For 17 crystals that contain arsenic, the volume per atom, band gap and density given here come from LDA calculations run in Quantum ESPRESSO. The mean atomic mass needs no calculation of the crystal and is derived from the formula alone.

| crystal | structure | volume per atom (Å³) | mean atomic mass (u) | band gap (eV) | density (g/cm³) |
|---|---|---|---|---|---|
| MoAs | I4_1md | 15.7 | 85 | 0.00 | 9.06 |
| GaFe2As | P2_1 | 11.8 | 64 | 0.00 | 9.03 |
| Zr2Ru2AsP | P-6 | 15.3 | 82 | 0.00 | 8.89 |
| NbFeAs | half-Heusler | 14.6 | 75 | 0.53 | 8.47 |
| FeAs | NiAs type | 13.1 | 65 | 0.00 | 8.26 |
| PdAsSe | P2_13 | 18.3 | 87 | 0.00 | 7.85 |
| InAs | rock salt | 21.9 | 95 | 0.00 | 7.18 |
| In6As5P | P3m1 | 26.9 | 91 | 0.00 | 5.62 |
| Ga2InAs3 | P3m1 | 23.8 | 80 | 0.00 | 5.56 |
| Ga3InAs3P | Pm | 22.7 | 72 | 0.16 | 5.31 |
| VCd2AsO7 | Cm | 13.4 | 42 | 2.85 | 5.20 |
| AlGa2InAs4 | I-42m | 23.3 | 73 | 0.50 | 5.17 |
| In4AsP3 | Amm2 | 25.3 | 78 | 0.26 | 5.14 |
| BaMg2SbAs | C2/m | 28.1 | 77 | 0.77 | 4.53 |
| Li2Zn2AsP | P-4m2 | 15.4 | 42 | 0.76 | 4.49 |
| Al3Sb2As | Imm2 | 26.3 | 67 | 0.95 | 4.21 |
| MgBe2As2 | P-3m1 | 15.3 | 38 | 0.27 | 4.18 |

The density ranges from 4.18 g/cm³ for MgBe2As2 to 9.06 g/cm³ for MoAs. A higher density generally goes with a smaller band gap across these crystals. VCd2AsO7 and MgBe2As2 go against this tendency: VCd2AsO7 has the higher density (5.20 g/cm³ against 4.18 g/cm³), yet its band gap is larger (2.85 eV against 0.27 eV). The mean density is 8.59 g/cm³ for the 3 crystals that contain iron and 5.88 g/cm³ for all others. The band gaps here come from LDA, which usually gives smaller values than measurement.